## Computed surface energy, mean nearest-neighbour distance and band gap for films with (001) faces that contain oxygen

The following table gives calculated values for 7 films with (001) faces that contain oxygen. The surface energy, mean nearest-neighbour distance and band gap were computed with PBEsol, and all runs were performed with Quantum ESPRESSO 7.5.

```
crystal	crystal structure	film	surface energy (J/m²)	mean nearest-neighbour distance (Å)	band gap (eV)
IrO2(001)	rutile	4.7 Å	2.9	1.901	0.0
ZrTiO4(001)	P2_1	15.2 Å	2.3	1.969	2.6
NiO(001)	rock salt	10.2 Å	0.5	1.977	0.0
LiTiO2(001)	I4_1/amd	4.2 Å	0.9	1.999	0.0
CoO(001)	rock salt	8.4 Å	0.6	2.017	0.0
La2CdSnO6(001)	P2_1/c	9.0 Å	0.9	2.126	1.9
Ba2CuO3(001)	Immm	6.5 Å	0.5	2.184	0.0
```

Crystals with a larger mean nearest-neighbour distance tend to have a lower surface energy, although the relation is not strict. One departure from the trend concerns La2CdSnO6(001) and NiO(001). With a mean nearest-neighbour distance of 2.126 Å, La2CdSnO6(001) lies above NiO(001) at 1.977 Å, but its surface energy, 0.9 J/m², is higher than that of NiO(001), 0.5 J/m². ZrTiO4(001) and NiO(001) show that a similar mean nearest-neighbour distance need not imply a similar surface energy: their mean nearest-neighbour distances are 1.969 Å and 1.977 Å, their surface energies 2.3 J/m² and 0.5 J/m².